Listed here are 8 films that contain tantalum together with their work function and density of states near the Fermi level. All values were obtained from optB88-vdW calculations carried out in CP2K. The geometries come from an earlier relaxation with PBEsol.

| crystal | crystal structure | film | work function (eV) | DOS within 0.2 eV of the Fermi level (states/eV per atom) |
|---|---|---|---|---|
| Ta2NbC3(10-11) | P-62m | 7.5 Å | 5.05 | 0.35 |
| Ta2W3Mo(010) | Cmm2 | 9.1 Å | 4.97 | 0.73 |
| TaIrSi(010) | Pnma | 7.6 Å | 5.15 | 0.66 |
| ZrTaN2(10-10) | P-3m1 | 5.2 Å | 4.19 | 0.71 |
| TaNb(010) | Cmmm | 4.6 Å | 4.90 | 1.33 |
| TiTaC(11-20) | P3m1 | 9.2 Å | 3.60 | 0.78 |
| TiTaSi4(110) | F222 | 8.3 Å | 4.44 | 0.54 |
| HfTa2C3(010) | Immm | 6.7 Å | 3.58 | 0.22 |

For the crystals listed, the work function varies without any clear dependence on the density of states near the Fermi level. Averaged over the 3 crystals that contain carbon, the density of states near the Fermi level is 0.45 states/eV per atom. The remaining crystals give a mean of 0.79 states/eV per atom.